**Calculated Fermi velocity, lattice parameter a and density of states near the Fermi level for crystals of space group Pmmm that contain platinum**

The table below lists the Fermi velocity, lattice parameter a and density of states near the Fermi level of 6 crystals of space group Pmmm that contain platinum, all of which I calculated with PBE in CP2K 2026.2.

<table>
<tr><th>crystal</th><th>mean Fermi velocity (×10⁵ m/s)</th><th>a (Å)</th><th>DOS within 0.2 eV of the Fermi level (states/eV per atom)</th></tr>
<tr><td>CuPt3</td><td>2.632</td><td>2.770</td><td>1.40</td></tr>
<tr><td>TiCoPtRu</td><td>3.332</td><td>3.695</td><td>1.01</td></tr>
<tr><td>MnFeNiPt</td><td>3.272</td><td>3.629</td><td>0.96</td></tr>
<tr><td>NiCuAgPt</td><td>3.762</td><td>2.799</td><td>0.75</td></tr>
<tr><td>InCuAgPt</td><td>7.017</td><td>3.962</td><td>0.40</td></tr>
<tr><td>PdPtTe2</td><td>4.425</td><td>4.021</td><td>0.23</td></tr>
</table>

No crystal here exceeds the lattice parameter a of PdPtTe2, which is 4.021 Å, and none falls below that of CuPt3, which is 2.770 Å. Where one crystal has a higher Fermi velocity than another, its lattice parameter a is usually larger too. The tendency does not hold for NiCuAgPt and TiCoPtRu: with 3.762 ×10⁵ m/s the Fermi velocity of NiCuAgPt is higher than the 3.332 ×10⁵ m/s of TiCoPtRu, while the lattice parameter a of NiCuAgPt, 2.799 Å, is smaller than that of TiCoPtRu, 3.695 Å.